Listed here are 16 point defects in crystals that contain titanium together with their change in volume per atom and distance to the site's neighbours, which were computed with SevenNet-l3i5+D3(BJ) using SevenNet 0.13.0.

```
crystal    crystal structure                      defect  change in volume (%)  mean distance to neighbours (Å)
TiSnO4                  Cmmm   V-doped, cell of 24 atoms                -0.443                            1.976
TiSnSeS3                P3m1  Ga-doped, cell of 24 atoms                -3.673                            2.470
HfTiCl8                   P2   S-doped, cell of 30 atoms                -1.014                            2.391
TiO2                P4_2/mnm  Pt-doped, cell of 24 atoms                 1.049                            2.020
Sr2HfTiO6               I4/m  Ni-doped, cell of 40 atoms                -1.156                            1.921
Sr2ZrTiO6               I4/m  La-doped, cell of 40 atoms                 0.166                            2.807
TiPI                    P3m1  Se-doped, cell of 27 atoms                 0.294                            2.545
Mg2TiSiO6                 R3  In-doped, cell of 40 atoms                 4.674                            2.144
TiSnS4                  P3m1  Bi-doped, cell of 24 atoms                 0.871                            2.653
CaTiO3                  Pnma                      25% Ta                 2.731                            1.991
Y2Ti2O7                Fd-3m   S-doped, cell of 44 atoms                 5.183                            2.485
SrTiO3      cubic perovskite  Br-doped, cell of 40 atoms                 4.092                            2.300
PbTiO3                  P4mm                      25% Bi                -1.428                            2.519
Ba2TiSnO6              Fm-3m  In-doped, cell of 40 atoms                 2.502                            2.121
SrTiGeO5              P2_1/c  Ga-doped, cell of 32 atoms                 0.323                            1.849
TiSnSe4                 P3m1  Cl-doped, cell of 24 atoms                 0.458                            2.640
```

Across these entries, the distance to the site's neighbours does not follow the change in volume per atom in any recognizable way. Of all the crystals in the table, S-doped Y2Ti2O7 shows the largest change in volume per atom (5.183 %) and Ga-doped TiSnSeS3 the smallest (-3.673 %). The 11 crystals that contain oxygen have a mean change in volume per atom of 1.608 %, while the remaining ones average -0.613 %.